### Calculated Poisson's ratio and transverse speed of sound for crystals of space group Pmmm

This entry lists 14 crystals of space group Pmmm together with their Poisson's ratio and transverse speed of sound, which I obtained from MACE-MPA-0 calculations in MACE 0.3.16.

```
crystal,Poisson's ratio,transverse speed of sound (km/s)
YScInN3,0.23,4.360
Sr2ScMnO5F,0.22,4.176
Zr2TiNbO8,0.32,4.084
Zr2TiNbN4,0.31,4.071
Al6CoRh3Ru2,0.24,4.035
NbVSi2,0.33,3.514
BaSrZrRuO6,0.31,3.342
FeNi2,0.30,3.239
FeNi2Mo,0.31,3.076
MnFe2Ni7Pt2,0.29,3.054
MgZnCu2O4,0.37,2.828
FeNi2Pt,0.32,2.545
MnFePt2,0.34,2.220
ZrHfSiGe,0.37,2.209
```

The highest transverse speed of sound here belongs to YScInN3, at 4.360 km/s. At the other end is ZrHfSiGe, with 2.209 km/s. On the whole, the transverse speed of sound is lower where the Poisson's ratio is higher. Compare Zr2TiNbO8 with MnFe2Ni7Pt2: the first has the higher Poisson's ratio (0.32 against 0.29) and still the higher transverse speed of sound (4.084 km/s against 3.054 km/s). Averaged over the 3 crystals that contain platinum, the transverse speed of sound is 2.606 km/s. For the rest it is 3.539 km/s.